The minimum direct gap and effective hole mass of 12 crystals of three elements were calculated with SCAN by means of GPAW. The values are reported in the table below. Prior to these calculations, the structures had been relaxed with PBEsol. The mean atomic mass given in the table is not a result of the calculations but follows directly from the formula.

```
crystal  structure  mean atomic mass (u)  minimum direct gap (eV)  hole mass (mₑ)
TaNbN2        Imm2                 75.47                      0.8           0.174
In2BP3       I-4m2                 55.56                      0.6           0.198
Al3AsP2      I-4m2                 36.30                      2.2           0.328
MgZnSe2       P3m1                 61.91                      2.2           0.399
ZnSiN2         R3m                 30.37                      1.1           0.662
ZnSiN2        P3m1                 30.37                      1.1           0.719
KInSe2      I4/mcm                 77.97                      2.3           0.821
LiGe2N3     Cmc2_1                 32.37                      3.4           0.827
SnSiO4        Cmmm                 35.13                      2.9           1.396
LuNbO4       P-4m2                 55.31                      2.4           1.497
MgAs2O6   P4_2/mnm                 30.02                      1.1           1.577
YTaO4         Cmmm                 55.64                      3.2           2.292
```

Crystals with a larger effective hole mass tend to have a larger minimum direct gap as well. An exception is provided by MgAs2O6 and KInSe2. The effective hole mass is larger for MgAs2O6, at 1.577 mₑ compared with 0.821 mₑ, yet the minimum direct gap of MgAs2O6 is smaller, at 1.1 eV compared with 2.3 eV. Of all entries, the effective hole mass of YTaO4 is the largest, with 2.292 mₑ. The effective hole mass of TaNbN2 is the smallest, with 0.174 mₑ.